**Bulk modulus and mean nearest-neighbour distance computed for crystals that contain silicon**

We calculated the bulk modulus and mean nearest-neighbour distance of 14 crystals that contain silicon with PBE+D3(BJ), using GPAW. The results are listed below.

| crystal | bulk modulus (GPa) | mean nearest-neighbour distance (Å) |
|---|---|---|
| SiS2 (I-42d) | 30.93 | 2.146 |
| SiS2 (P4_2/nmc) | 36.13 | 2.157 |
| SiSeS (P3m1) | 44.73 | 2.375 |
| SiSnTe (P4/nmm) | 51.73 | 2.882 |
| HfSiTe (P4/nmm) | 59.65 | 2.748 |
| Si2CO2 (I-4m2) | 73.26 | 1.725 |
| ZrSiTe (P4/nmm) | 89.85 | 2.764 |
| Si4GeC7 (P-6) | 104.13 | 1.675 |
| SiS2 (Pa-3) | 112.00 | 2.327 |
| ZrSiSe (P4/nmm) | 121.19 | 2.670 |
| HfSiSe (P4/nmm) | 122.16 | 2.664 |
| ZrSiS (P4/nmm) | 140.77 | 2.584 |
| MgSiN2 (R3m) | 163.62 | 1.787 |
| ZnSiN2 (R3m) | 181.62 | 1.783 |

In this table the mean nearest-neighbour distance and the bulk modulus show no clear relation.